This table gives the effective hole mass and minimum direct gap of 7 crystals that contain gallium as calculated with LDA in GPAW 26.7.0 with local orbitals. Lattice and atomic positions were taken from an earlier relaxation carried out with PBEsol. The column of mean atomic mass comes from the formula, not from the calculations.

| crystal | structure | hole mass (mₑ) | minimum direct gap (eV) | mean atomic mass (u) |
|---|---|---|---|---|
| Al3Ga2InP6 | Pm | 0.3 | 1.44 | 43.4 |
| AlGaAsP | P3m1 | 0.2 | 1.14 | 50.7 |
| MgGaInTe4 | I-4 | 0.2 | 1.08 | 102.7 |
| GaInP2 | Pmn2_1 | 0.2 | 0.89 | 61.6 |
| CaGaInTe4 | I-4 | 0.5 | 0.77 | 105.0 |
| Al3Ga2InAs6 | Pm | 0.1 | 0.77 | 65.4 |
| Al3Ga2InSb6 | Pm | 0.1 | 0.46 | 88.8 |

Of all crystals in the table, Al3Ga2InP6 has the largest minimum direct gap, at 1.44 eV, and Al3Ga2InSb6 the smallest, at 0.46 eV. In most pairs of crystals, the one with the higher mean atomic mass has the smaller minimum direct gap. The tendency does not hold for MgGaInTe4 compared with Al3Ga2InAs6. With 102.7 u its mean atomic mass is higher than the 65.4 u of Al3Ga2InAs6, while its minimum direct gap of 1.08 eV is larger than 0.77 eV. A mean minimum direct gap of 1.16 eV is found for the 3 crystals that contain phosphorus, compared with 0.77 eV for all others.